## Results for crystals of three elements: mean nearest-neighbour distance, elastic constant C33 and elastic constant C44

For 17 crystals of three elements, the mean nearest-neighbour distance, elastic constant C33 and elastic constant C44 were calculated with PET-OMat-S using UPET 0.3.1. The results are collected in the following table.

\begin{tabular}{lrrrr}
\hline
crystal & structure & mean nearest-neighbour distance (Å) & C33 (GPa) & C44 (GPa) \\
\hline
LaCdGe & P-6m2 & 2.894 & 78 & 40.99 \\
MgZnSe2 & P3m1 & 2.513 & 89 & 16.59 \\
Cu5Se2S3 & R3m & 2.268 & 118 & 11.76 \\
HfZn2Ge & P4/mmm & 2.798 & 122 & 44.76 \\
Pt4GeS5 & R-3m & 2.530 & 123 & 52.09 \\
AgAuSn2 & P-3m1 & 2.834 & 129 & 18.86 \\
V2AgSb3 & P-4m2 & 2.803 & 165 & 43.05 \\
PrCu3C2 & P6/mmm & 2.305 & 183 & 21.18 \\
MnFeNi2 & P4/mmm & 2.513 & 213 & 105.41 \\
Ta6NiGe2 & P-62m & 2.624 & 254 & 92.06 \\
EuSiN2 & P3m1 & 1.891 & 299 & 71.94 \\
NbCo2Rh & P4/mmm & 2.635 & 324 & 166.03 \\
TiRu2Mo & P4/mmm & 2.646 & 337 & 121.19 \\
Ti3TaCo8 & R3m & 2.478 & 341 & 91.90 \\
YCo6Ge6 & P6/mmm & 2.465 & 403 & 65.85 \\
VCrP2 & P-3m1 & 2.347 & 405 & 221.01 \\
WMoB & P3m1 & 2.169 & 448 & 123.28 \\
\hline
\end{tabular}

There is a general tendency for the elastic constant C33 to be higher in crystals with a higher elastic constant C44. Not every pair follows the trend, however. MnFeNi2 has a higher elastic constant C44 than YCo6Ge6, with 105.41 GPa compared with 65.85 GPa, but its elastic constant C33 of 213 GPa is lower than the 403 GPa of YCo6Ge6. The comparison of HfZn2Ge with PrCu3C2 gives a further counterexample. Here HfZn2Ge has the higher elastic constant C44 (44.76 GPa versus 21.18 GPa), and its elastic constant C33, at 122 GPa, is nevertheless lower than the value of 183 GPa for PrCu3C2. Among the crystals in the table, 3 contain cobalt. Their mean elastic constant C33 is 356 GPa, while that of the rest is 212 GPa. The highest elastic constant C33 in the table belongs to WMoB (448 GPa), the lowest to LaCdGe (78 GPa).